# Values of gap between filled and empty levels and defect formation energy for point defects in crystals that contain tantalum

This table covers 8 point defects in crystals that contain tantalum. For each it gives gap between filled and empty levels and defect formation energy, as calculated with PBE using Quantum ESPRESSO.

| crystal | crystal structure | defect | gap between filled and empty levels (eV) | defect formation energy (eV) |
|---|---|---|---|---|
| ScTaSi2O8 | I-4m2 | Si vacancy (site 1 of 2), cell of 35 atoms | 2.1 | 11.6 |
| Y2TaNbO8 | C2 | O interstitial, cell of 25 atoms | 3.3 | 1.6 |
| TaNO | P2_1/c | O interstitial, cell of 25 atoms | 1.6 | 1.9 |
| Ta2O5 | Pbam | O vacancy (site 1 of 3), cell of 27 atoms | 0.2 | 5.9 |
| Ba2ScTaO6 | Amm2 | O vacancy (next to 1 Ta), cell of 29 atoms | 0.0 | 6.0 |
| Ta3NbO10 | Amm2 | Ta vacancy (site 1 of 3), cell of 27 atoms | 0.0 | 18.6 |
| TaSbO5 | C2/m | Ta vacancy, cell of 27 atoms | 0.0 | 16.9 |
| YTaO4 | P2/c | Ta interstitial, cell of 25 atoms | 0.1 | 4.7 |

At 18.6 eV, the defect formation energy of the Ta vacancy in Ta3NbO10 is the highest here. The defect formation energy of the O interstitial in Y2TaNbO8, 1.6 eV, is the lowest. In general, the higher the defect formation energy, the smaller the gap between filled and empty levels. One exception is the Si vacancy in ScTaSi2O8 against the Ta interstitial in YTaO4. The Si vacancy in ScTaSi2O8 has the higher defect formation energy (11.6 eV against 4.7 eV), but its gap between filled and empty levels is larger: 2.1 eV against 0.1 eV. The energies are for neutral defects. The reference for exchanged atoms is the pure elements.